## Calculation of mean nearest-neighbour distance and surface energy for films with (010) faces

Below, 8 films with (010) faces are listed together with their mean nearest-neighbour distance and surface energy, which were obtained from PBE+D3 calculations in SIESTA 5.4.2.

| crystal | crystal structure | film | mean nearest-neighbour distance (Å) | surface energy (J/m²) |
|---|---|---|---|---|
| SnSiO4(010) | Cmmm | 12.9 Å | 1.8705 | 1.379 |
| MgZnO2(010) | Cmmm | 3.9 Å | 1.9443 | 3.503 |
| LaSbO4(010) | Pbcn | 12.9 Å | 2.0730 | 1.188 |
| CaHgF4(010) | Cmmm | 11.1 Å | 2.2494 | 0.602 |
| Cd4SeS3(010) | Cm | 4.2 Å | 2.5054 | 0.480 |
| Mg2Zn3Te5(010) | R3m | 8.7 Å | 2.6873 | 0.410 |
| ZnHg2Te3(010) | Imm2 | 20.6 Å | 2.7207 | 0.350 |
| BaSnS2(010) | P2_1/c | 6.0 Å | 2.7313 | 0.360 |

- Crystals with a higher surface energy tend to have a smaller mean nearest-neighbour distance.
- This tendency is not followed by MgZnO2(010) and SnSiO4(010). Although MgZnO2(010) has the higher surface energy (3.503 J/m², compared with 1.379 J/m² for SnSiO4(010)), its mean nearest-neighbour distance of 1.9443 Å is larger than the 1.8705 Å of SnSiO4(010).
- The largest mean nearest-neighbour distance in the table is found for BaSnS2(010) (2.7313 Å), the smallest for SnSiO4(010) (1.8705 Å).